For 8 crystals of four elements, the density, formation energy and volume per atom were calculated with PBE, using the unnamed plane-wave code, and are collected in the following table.

| crystal | structure | density (g/cm³) | formation energy (eV/atom) | volume per atom (Å³) |
|---|---|---|---|---|
| LaGdV2O6 | P4/mmm | 7.069 | -2.786 | 11.61 |
| HfTa2Nb3N6 | Cm | 11.350 | -1.074 | 11.01 |
| Y2Ga9InN12 | P1 | 5.742 | -0.485 | 13.11 |
| CdCu2GeSe4 | I-42m | 5.451 | -0.342 | 23.92 |
| AlGaInN3 | I4mm | 6.250 | -0.150 | 11.23 |
| TaCrMoC3 | P3m1 | 9.953 | -0.142 | 10.15 |
| Si3Ge4Sn2C | Cm | 4.766 | 0.253 | 21.75 |
| VGeSnC | Pmm2 | 5.526 | 0.529 | 19.10 |

The density and the volume per atom broadly run in opposite directions: the crystals with a higher density mostly have a smaller volume per atom. An exception is seen with LaGdV2O6 and AlGaInN3: LaGdV2O6 has the higher density (7.069 g/cm³ against 6.250 g/cm³), yet its volume per atom (11.61 Å³) is larger than that of AlGaInN3 (11.23 Å³). The atoms of LaGdV2O6 are heavier on average than those of AlGaInN3 (49 u against 42 u). As density is the mean atomic mass over the volume per atom, this is why LaGdV2O6 is the denser crystal even though its atoms take up more room.